Calculated maximum atomic spin moment and maximum gap near the Fermi level for point defects in crystals that contain selenium

For 8 point defects in crystals that contain selenium, the maximum atomic spin moment and maximum gap near the Fermi level were calculated at the PBE+D3(BJ) level using CP2K 2026.2. The results are collected in the following table. The geometries used here come from an earlier relaxation with PBE.

| crystal | crystal structure | defect | max. spin moment of an atom (μB) | max. gap near the Fermi level (eV) |
|---|---|---|---|---|
| ZnCd5Se5S | P3m1 | Zn-on-Se antisite (site 2 of 5), cell of 36 atoms | 0.000 | 0.52 |
| K2CdSiSe4 | I-4 | Bi-doped, cell of 32 atoms | 0.860 | 0.70 |
| Ga2TeSe | – | Ga-on-Se antisite, sheet, cell of 36 atoms | 0.295 | 0.72 |
| La3CuGeSe7 | P6_3 | Cu-on-Se antisite (site 1 of 3), cell of 24 atoms | 0.224 | 0.84 |
| ZnCdTeSe | P3m1 | Cd-on-Te antisite, cell of 36 atoms | 0.000 | 1.03 |
| Al2SeS | – | P-doped, sheet, cell of 36 atoms | 0.565 | 1.18 |
| GeSe | – | Sb-doped, sheet, cell of 32 atoms | 0.596 | 1.25 |
| Li8SeS3 | Pm-3m | Li-on-Se antisite, cell of 48 atoms | 0.286 | 1.27 |

Knowing the maximum atomic spin moment of a crystal in this table says little about its maximum gap near the Fermi level.